For 10 crystals of space group Imma, the bulk modulus and longitudinal speed of sound were calculated with MACE-MPA-0 using MACE, and the results are given below.

```
crystal   bulk modulus (GPa)  longitudinal speed of sound (km/s)
TiNbN2                 283.3                                 8.1
HfVMn                  189.2                                 5.2
TiVMn                  181.6                                 6.6
ZrVMn                  172.1                                 5.8
MgAlInO4               157.4                                 7.4
ScPdRu                 145.1                                 5.0
ScCoPd                 115.1                                 4.8
ScFePd                  97.2                                 4.6
MgZnGeS4                66.8                                 5.2
Ca3GeS                  32.0                                 4.4
```

A higher bulk modulus generally went together with a higher longitudinal speed of sound. HfVMn was an exception when compared with MgAlInO4. Its bulk modulus was higher, 189.2 GPa against 157.4 GPa, and yet its longitudinal speed of sound was lower, 5.2 km/s against 7.4 km/s.